This table gives the lattice parameter b and lattice parameter c of 7 crystals of space group Aea2. Every value was computed with rev-vdW-DF2 using VASP.

<table>
<tr><th>crystal</th><th>b (Å)</th><th>c (Å)</th></tr>
<tr><td>SeO2</td><td>5.604</td><td>5.794</td></tr>
<tr><td>SBr</td><td>6.461</td><td>4.946</td></tr>
<tr><td>TeO2</td><td>5.592</td><td>5.136</td></tr>
<tr><td>SO2</td><td>5.786</td><td>6.033</td></tr>
<tr><td>SeI</td><td>6.619</td><td>5.063</td></tr>
<tr><td>SI</td><td>6.692</td><td>5.066</td></tr>
<tr><td>TeI</td><td>7.275</td><td>4.378</td></tr>
</table>

At 6.033 Å, the lattice parameter c of SO2 is the largest listed. TeI sits at the other end with 4.378 Å. In general, a larger lattice parameter b goes with a smaller lattice parameter c in this table.

SO2 and TeO2 run against this tendency: SO2 has the larger lattice parameter b of the two (5.786 Å against 5.592 Å), yet its lattice parameter c is larger (6.033 Å against 5.136 Å). Mean lattice parameter c: 5.654 Å for the 3 crystals that contain oxygen, 4.863 Å for the others. Along the series SI 5.066 Å, SeI 5.063 Å, TeI 4.378 Å, only one element changes, moving down its group, and the lattice parameter c falls at each step.